For 6 crystals of space group R-3, the table reports the effective hole mass, effective electron mass and minimum direct gap as calculated with MS2 in VASP. The geometries rest on a prior relaxation with r2SCAN, a different method from the one used for the values. The mean atomic mass does not come from the calculations. It follows from the formula.

| crystal | hole mass (mₑ) | electron mass (mₑ) | mean atomic mass (u) | minimum direct gap (eV) |
|---|---|---|---|---|
| La2YAlO6 | 1.473 | 2.18 | 48.97 | 4.680 |
| TlSbO3 | 2.346 | 0.71 | 74.83 | 1.207 |
| ScSbO3 | 2.067 | 0.74 | 42.94 | 3.090 |
| RbSn2Sb3O12 | 6.237 | 0.38 | 48.90 | 2.245 |
| BiSbO3 | 1.290 | 0.76 | 75.75 | 2.640 |
| RbSn2N3O12 | 2.793 | 0.68 | 30.94 | 3.223 |

The table shows a tendency for the effective hole mass to be smaller when the effective electron mass is larger. La2YAlO6 runs against this trend. Its effective electron mass is larger than that of BiSbO3 (2.18 mₑ against 0.76 mₑ), yet its effective hole mass is larger (1.473 mₑ against 1.290 mₑ). No crystal here exceeds RbSn2Sb3O12 in effective hole mass (6.237 mₑ), and none falls below BiSbO3 (1.290 mₑ).